### Calculated ionisation energy, electron affinity and minimum direct gap for films that contain oxygen

Listed below are ionisation energy, electron affinity and minimum direct gap of 9 films that contain oxygen. All values were calculated with SCAN using VASP 6.6.1. The crystal structures were relaxed beforehand with r2SCAN.

| crystal | crystal structure | film | ionisation energy (eV) | electron affinity (eV) | minimum direct gap (eV) |
|---|---|---|---|---|---|
| HfO2(100) | Pca2_1 | 10.4 Å | 7.45 | 2.9 | 4.6 |
| K2HBrO(100) | P2_1/m | 12.6 Å | 4.69 | 0.7 | 4.0 |
| Ga2O3(0001) | R-3c | 6.7 Å | 7.30 | 3.7 | 3.7 |
| Ta2O5(010) | Cmmm | 6.6 Å | 5.92 | 3.6 | 3.4 |
| GeO2(0001) | P3_221 | 7.6 Å | 8.61 | 5.3 | 3.3 |
| NaIO4(001) | I4_1/a | 8.8 Å | 8.71 | 6.0 | 2.8 |
| BaO(001) | rock salt | 5.5 Å | 3.06 | 0.8 | 2.4 |
| SiO2(110) | C222_1 | 13.2 Å | 6.59 | 4.3 | 2.3 |
| PbO2(001) | rutile | 5.1 Å | 6.65 | 6.2 | 0.6 |

Crystals with a higher ionisation energy mostly have a larger electron affinity as well. An exception is HfO2(100). Its ionisation energy, 7.45 eV, is higher than that of SiO2(110), 6.59 eV, but its electron affinity, 2.9 eV, is smaller than the 4.3 eV of SiO2(110). GeO2(0001) and PbO2(001) are also an exception: GeO2(0001) has the higher ionisation energy (8.61 eV against 6.65 eV), yet its electron affinity is smaller (5.3 eV against 6.2 eV). The ionisation energy is highest for NaIO4(001) and lowest for BaO(001).